### Mean nearest-neighbour distance, density and Debye temperature of crystals of space group P3m1

Below are the mean nearest-neighbour distance, density and Debye temperature of 17 crystals of space group P3m1. The values come from PET-OMAD-S calculations done in UPET 0.3.1, not from measurement.

<table>
<tr><th>crystal</th><th>mean nearest-neighbour distance (Å)</th><th>density (g/cm³)</th><th>elastic Debye temperature (K)</th></tr>
<tr><td>Cd8TeSe3S4</td><td>2.563</td><td>5.3</td><td>187</td></tr>
<tr><td>GaIn2As3</td><td>2.545</td><td>5.5</td><td>249</td></tr>
<tr><td>Ga3In2AuAs6</td><td>2.490</td><td>6.1</td><td>205</td></tr>
<tr><td>MgHgS2</td><td>2.475</td><td>5.0</td><td>200</td></tr>
<tr><td>MgCdS2</td><td>2.468</td><td>3.5</td><td>251</td></tr>
<tr><td>GaInP2</td><td>2.408</td><td>4.5</td><td>325</td></tr>
<tr><td>ZnHgS2</td><td>2.374</td><td>6.2</td><td>225</td></tr>
<tr><td>Zn3CdSeS3</td><td>2.367</td><td>4.7</td><td>286</td></tr>
<tr><td>ZrHfN2</td><td>2.252</td><td>10.7</td><td>544</td></tr>
<tr><td>Si3Ge3PbC</td><td>2.250</td><td>5.3</td><td>352</td></tr>
<tr><td>Be5CdSe6</td><td>2.250</td><td>4.7</td><td>358</td></tr>
<tr><td>Hf3VC2N2</td><td>2.233</td><td>11.7</td><td>444</td></tr>
<tr><td>ZrMoN2</td><td>2.207</td><td>8.2</td><td>648</td></tr>
<tr><td>HfWMoC3</td><td>2.194</td><td>12.6</td><td>507</td></tr>
<tr><td>Si4Ge3Pb2C3</td><td>2.158</td><td>5.9</td><td>360</td></tr>
<tr><td>Al3AsPN</td><td>2.158</td><td>3.2</td><td>435</td></tr>
<tr><td>Nb2VCN2</td><td>2.127</td><td>7.6</td><td>586</td></tr>
</table>

As a rule, the Debye temperature tends to be lower where the mean nearest-neighbour distance is larger. Compare ZrHfN2 and Si4Ge3Pb2C3: ZrHfN2 has a larger mean nearest-neighbour distance, 2.252 Å against 2.158 Å, and still its Debye temperature of 544 K is higher than the 360 K of Si4Ge3Pb2C3.

The tendency also fails for ZrMoN2 and Al3AsPN. Although the mean nearest-neighbour distance of ZrMoN2 (2.207 Å) is larger than that of Al3AsPN (2.158 Å), the Debye temperature of ZrMoN2 (648 K) is higher than that of Al3AsPN (435 K). ZrMoN2 has the highest Debye temperature in the table, 648 K, and Cd8TeSe3S4 the lowest, 187 K. Averaged over the 5 crystals that contain nitrogen, the Debye temperature is 531 K. For the rest it is 292 K. ZrHfN2 and Si3Ge3PbC have nearly the same mean nearest-neighbour distance (2.252 Å and 2.250 Å), but clearly different Debye temperature: 544 K against 352 K.

Calculations of this kind do not show whether all of these crystals can be made, and some of them exist only on paper.